The mean nearest-neighbour distance, work function and maximum atomic spin moment of films with (100) faces from calculation

For 6 films with (100) faces, the mean nearest-neighbour distance, work function and maximum atomic spin moment were computed at the PBEsol level with Quantum ESPRESSO 7.5. The values are given in the table.

```
crystal       crystal structure    film  mean nearest-neighbour distance (Å)  work function (eV)  max. spin moment of an atom (μB)
CoRu3(100)                 Imm2   5.3 Å                               2.4579                 4.6                              1.63
MgCo3O4(100)               C2/m  14.3 Å                               1.9824                 4.1                              2.45
Co3Pd(100)                 Imm2   6.4 Å                               2.3867                 4.6                              2.02
MnGaNi2(100)             I4/mmm   7.5 Å                               2.4433                 4.6                              3.65
MnCoSi(100)                Pnma  11.2 Å                               2.2862                 4.2                              3.27
Co3Ag(100)                 Pmmn   8.2 Å                               2.4325                 5.0                              1.88
```

In general, a larger mean nearest-neighbour distance went together with a larger work function, although not in every case. The tendency did not hold for CoRu3(100) compared with Co3Ag(100): with a larger mean nearest-neighbour distance (2.4579 Å against 2.4325 Å), CoRu3(100) had a smaller work function, 4.6 eV against 5.0 eV. The work function ranged from 4.1 eV for MgCo3O4(100) to 5.0 eV for Co3Ag(100).